The values in this table were calculated, not taken from elsewhere: lattice parameter a and bulk modulus for 7 crystals of space group P4/mmm that contain arsenic, from PBE runs in the unnamed code.

```
crystal    a (Å)  bulk modulus (GPa)
LaPd2As2  4.2350               93.38
YCd4AsO4  4.6898               82.19
KPd2As2   4.3620               41.07
Li6BiAs   4.5421               32.78
Na6BiAs   5.2416               21.25
K6BiAs    5.9704               12.65
Rb6BiAs   6.2664                9.72
```

There was a general tendency for a larger lattice parameter a to go with a lower bulk modulus. This did not hold for YCd4AsO4 compared with KPd2As2. With a larger lattice parameter a of 4.6898 Å against 4.3620 Å, YCd4AsO4 still had a higher bulk modulus, 82.19 GPa against 41.07 GPa.

Rb6BiAs had the largest lattice parameter a in the table (6.2664 Å), and LaPd2As2 had the smallest lattice parameter a (4.2350 Å). Averaged over the 4 crystals that contain bismuth, the lattice parameter a was 5.5051 Å. For the others the mean was 4.4289 Å.